Using r2SCAN in VASP, we calculated the band gap and volume per atom of 13 crystals that contain strontium, and the results are collected in the table below. The mean atomic mass needs no calculation of this kind, as it follows from the formula alone. These results do not reveal whether each crystal can be produced in practice. A few of them exist only on paper.

```
crystal     structure  band gap (eV)  volume per atom (Å³)  mean atomic mass (u)
Sr2PdO3          Immm          0.532                  15.2                 54.94
BaSrPb4        P2_1/m          0.000                  36.5                175.62
SrPdPt           Imma          0.000                  20.1                129.71
SrGaCu2          R-3m          0.000                  20.8                 71.11
SrC2              P-1          2.089                  19.1                 37.21
SrV2O6          Fm-3m          0.188                  11.6                 31.72
SrGaGe          P-6m2          0.000                  24.8                 76.66
SrCaO2         P4/nmm          3.912                  15.7                 39.92
SrCa2PN        P4/mmm          0.714                  22.6                 42.55
SrPbS2         P4/mmm          1.220                  27.1                 89.73
Sr3CaSi8         C222          0.000                  22.3                 43.97
SrCa2AsBr3     P4/mmm          1.717                  31.6                 68.92
SrHfSb2Te2       P4mm          0.000                  28.6                127.47
```

BaSrPb4 has the largest volume per atom in the table, 36.5 Å³, and SrV2O6 the smallest volume per atom, 11.6 Å³. The volume per atom and the mean atomic mass move together for most of these crystals, a larger volume per atom generally coming with a higher mean atomic mass. The trend is not without exceptions. The volume per atom of SrCa2AsBr3 is larger than that of SrPdPt, 31.6 Å³ compared with 20.1 Å³, but the mean atomic mass of SrCa2AsBr3 is lower: 68.92 u against 129.71 u. Averaged over the 3 crystals that contain oxygen, the volume per atom is 14.2 Å³. For the others, it is 25.4 Å³.